The following table summarizes calculated elastic constant C12 and minimum optical phonon frequency for 14 crystals of space group P-42m. The calculations employed PET-OMAD-S as implemented in UPET 0.3.1.

```
crystal	C12 (GPa)	min. optical phonon at Γ (cm⁻¹)
Al6GaBN8	146.5	188.7
Al2GaSbN4	136.3	59.1
Al2GaInN4	131.1	140.7
Si14GeC	70.6	96.2
Al6GaBP8	67.2	96.5
Si14GeSn	60.2	75.7
AlGa2InP4	58.4	69.8
Al6GaBAs8	54.7	70.7
Al4SbAs2P	49.5	77.3
Al6GaBSb8	40.8	52.0
Al2CdTe4	33.5	45.1
CaAl2Te4	32.9	49.5
Li2HgI4	7.9	30.3
Li6WSiSe8	3.3	11.9
```

Among the crystals considered, Al6GaBN8 has the highest minimum optical phonon frequency (188.7 cm⁻¹), while Li6WSiSe8 has the lowest (11.9 cm⁻¹). Crystals with a higher minimum optical phonon frequency tend to have a higher elastic constant C12.

This tendency is not without exceptions. Although Al4SbAs2P has the higher minimum optical phonon frequency (77.3 cm⁻¹ against 59.1 cm⁻¹ for Al2GaSbN4), its elastic constant C12 of 49.5 GPa is lower than that of Al2GaSbN4, 136.3 GPa. For the 3 entries that contain nitrogen, the mean minimum optical phonon frequency amounts to 129.5 cm⁻¹, as against 61.4 cm⁻¹ for the rest.